For 12 sheets that contain arsenic, the ionisation energy, mean nearest-neighbour distance and layer spacing were calculated with rev-vdW-DF2, using VASP 6.6.1, and the results are collected in the following table.

| crystal | form | ionisation energy (eV) | mean nearest-neighbour distance (Å) | layer spacing (Å) |
|---|---|---|---|---|
| BAs | 3 layers | 5.07 | 1.9564 | 3.6888 |
| AsPO4 | 2 layers | 8.90 | 1.5942 | 4.1187 |
| B2AsN | 2 layers | 5.44 | 1.5966 | 4.4759 |
| As2S3 | 2 layers | 5.92 | 2.2938 | 4.7879 |
| AsN | 3 layers | 5.11 | 1.9106 | 5.1064 |
| SbAsO4 | 2 layers | 6.67 | 1.7732 | 5.4224 |
| Ti2Tl2AsPSe10 | 2 layers | 5.81 | 2.4439 | 5.7390 |
| TiZnAs2S8 | 2 layers | 6.08 | 2.2269 | 6.0946 |
| GeAs | 2 layers | 4.98 | 2.4761 | 6.5849 |
| CoAs2PCl2 | 2 layers | 5.19 | 2.2309 | 6.6410 |
| SnAsSe3 | 2 layers | 5.35 | 2.5049 | 6.8505 |
| Sn2AsBr | 2 layers | 5.25 | 2.7806 | 11.5052 |

At one end of the range lies Sn2AsBr, whose mean nearest-neighbour distance of 2.7806 Å is the largest in the table. At the other end lies AsPO4, with 1.5942 Å. On the whole, a larger layer spacing is accompanied by a larger mean nearest-neighbour distance, though some exceptions occur.

The trend does not hold for B2AsN and BAs: although B2AsN has the larger layer spacing of the two (4.4759 Å against 3.6888 Å), its mean nearest-neighbour distance of 1.5966 Å is smaller than the 1.9564 Å of BAs. A second departure from the trend is seen for SbAsO4 and As2S3. Here the larger layer spacing is held by SbAsO4, at 5.4224 Å as opposed to 4.7879 Å, whereas its mean nearest-neighbour distance of 1.7732 Å is smaller than the value of 2.2938 Å calculated for As2S3.